The following table gives the band gap and effective electron mass for 6 crystals of four elements. These values come from TPSS calculations carried out in VASP. Prior to these calculations, the structures were relaxed with PBE+D3(BJ). The column of mean atomic mass is determined by the formula, not by the calculations. Calculations of this kind do not show whether all of these crystals can be made, and some exist only on paper.

| crystal | structure | mean atomic mass (u) | band gap (eV) | electron mass (mₑ) |
|---|---|---|---|---|
| CdMoTeO6 | P-42_1m | 48 | 3.159 | 1.58 |
| Ga3InSe2S2 | P3m1 | 68 | 1.091 | 0.14 |
| Mg2PbI3Br3 | Pm | 97 | 2.439 | 0.87 |
| BiSb3Te2Se4 | Pm | 115 | 0.319 | 0.12 |
| BiSbTeSe2 | R3m | 123 | 0.413 | 0.12 |
| BiSbTeSe2 | R-3m | 123 | 0.382 | 0.12 |

A larger band gap is, in most cases, accompanied by a larger effective electron mass. Separating the 3 crystals that contain antimony from the rest gives a mean effective electron mass of 0.12 mₑ for this group and 0.86 mₑ for the remainder.